# Work function and net spin moment per atom across films with (111) faces

This table holds calculated values of the work function and net spin moment per atom for 6 films with (111) faces. The calculations were done in SIESTA at the RPBE level. The crystal structures were not relaxed with the same method. That step had already been done with PBE.

<table>
<tr><th>crystal</th><th>crystal structure</th><th>film</th><th>work function (eV)</th><th>net moment per atom (μB)</th></tr>
<tr><td>Ni2Cu3Pt(111)</td><td>–</td><td>13 Å, Pt at the surface</td><td>5.1</td><td>0.20</td></tr>
<tr><td>MnPt3(111)</td><td>Cu3Au type</td><td>4.5 Å</td><td>4.9</td><td>1.20</td></tr>
<tr><td>InNi3(111)</td><td>Cu3Au type</td><td>8.6 Å</td><td>4.2</td><td>0.23</td></tr>
<tr><td>VNi2Cu3(111)</td><td>–</td><td>13 Å, V at the surface</td><td>3.5</td><td>0.38</td></tr>
<tr><td>TaNi2Cu3(111)</td><td>–</td><td>13 Å, Ta at the surface</td><td>3.2</td><td>0.16</td></tr>
<tr><td>MnBe3B2(111)</td><td>–</td><td>11 Å, Mn at the surface</td><td>3.1</td><td>0.51</td></tr>
</table>

For the work function, the two extremes are Ni2Cu3Pt(111), at 5.1 eV, and MnBe3B2(111), at 3.1 eV. Knowing the net spin moment per atom of a crystal here tells us little about its work function.